Minimum optical phonon frequency, shear modulus and elastic constant C12 of crystals of space group P3m1

The table lists minimum optical phonon frequency, shear modulus and elastic constant C12 for 17 crystals of space group P3m1, calculated with PET-MAD-S 1.6+D3(BJ) in UPET.

\begin{tabular}{lrrr}
\hline
crystal & min. optical phonon at Γ (cm⁻¹) & shear modulus (GPa) & C12 (GPa) \\
\hline
GaIn3TeSe3 & 18 & 15 & 21.4 \\
ZrHf2Se3S3 & 20 & 23 & 22.4 \\
In8Te2Se3S3 & 11 & 15 & 22.5 \\
Ga4Te2SeS & 21 & 19 & 22.6 \\
Sb2Te2S & 14 & 21 & 22.6 \\
Al8Se7S & 17 & 23 & 26.4 \\
Hf4SeS7 & 14 & 23 & 26.4 \\
W2Mo2TeSe7 & 11 & 27 & 30.4 \\
GaInS2 & 23 & 20 & 32.6 \\
AlGa2InSb4 & 32 & 26 & 33.5 \\
Zn2BrCl3 & 25 & 13 & 34.5 \\
Cd2TeS & 35 & 14 & 39.3 \\
GaIn2SbP2 & 28 & 29 & 41.1 \\
YAgSe2 & 59 & 13 & 41.8 \\
Sn4Se3S5 & 18 & 22 & 42.6 \\
GaAlAs2 & 69 & 40 & 47.1 \\
SiSnSe3S & 27 & 20 & 49.8 \\
\hline
\end{tabular}

Crystals with a higher minimum optical phonon frequency tend to have a higher elastic constant C12. The tendency fails for ZrHf2Se3S3 compared with W2Mo2TeSe7. Its minimum optical phonon frequency is higher (20 cm⁻¹ against 11 cm⁻¹), but its elastic constant C12 is lower (22.4 GPa against 30.4 GPa). The highest elastic constant C12 belongs to SiSnSe3S, at 49.8 GPa, and the lowest elastic constant C12 to GaIn3TeSe3, at 21.4 GPa.